For 7 point defects in crystals that contain tellurium we computed the defect formation energy and density of states near the Fermi level at the PBE+D3(BJ) level in GPAW 26.7.0. The results are given in the following table.

| crystal | crystal structure | defect | defect formation energy (eV) | DOS within 0.4 eV of the Fermi level (states/eV per atom) |
|---|---|---|---|---|
| Ta2NbTe4Se2 | Cm | Nb-on-Te antisite (site 2 of 4), cell of 27 atoms | 3.2 | 0.5 |
| Pt4Te4Se3S | P3m1 | Se interstitial, cell of 37 atoms | 2.3 | 0.4 |
| InBi2SbTe6 | R3m | Te-on-Bi antisite (site 1 of 2), cell of 30 atoms | 1.0 | 0.2 |
| CuTe | Pmmn | Cu vacancy, cell of 31 atoms | 0.4 | 0.4 |
| Zr2Te3Se | P3m1 | Cu interstitial, cell of 25 atoms | 0.3 | 0.3 |
| ZrHfTe2Se2 | P2/m | Zr-on-Hf antisite, cell of 24 atoms | -0.1 | 0.3 |
| BiSb3Te6 | Cm | Bi-on-Sb antisite (site 3 of 3), cell of 30 atoms | -0.2 | 0.2 |

- The highest defect formation energy in the table belongs to the Nb-on-Te antisite in Ta2NbTe4Se2 (3.2 eV), and the lowest to the Bi-on-Sb antisite in BiSb3Te6 (-0.2 eV).
- On the whole, the density of states near the Fermi level goes up with the defect formation energy: where the defect formation energy is higher, the density of states near the Fermi level is mostly higher too.
- The trend does not hold for the Te-on-Bi antisite in InBi2SbTe6 and the Cu interstitial in Zr2Te3Se. The defect formation energy is 1.0 eV for the Te-on-Bi antisite in InBi2SbTe6 and 0.3 eV for the Cu interstitial in Zr2Te3Se, while the density of states near the Fermi level is 0.2 states/eV per atom for the Te-on-Bi antisite in InBi2SbTe6, which is lower than the 0.3 states/eV per atom of the Cu interstitial in Zr2Te3Se.

All defects here are neutral. Their energies assume atoms are exchanged with the pure elements.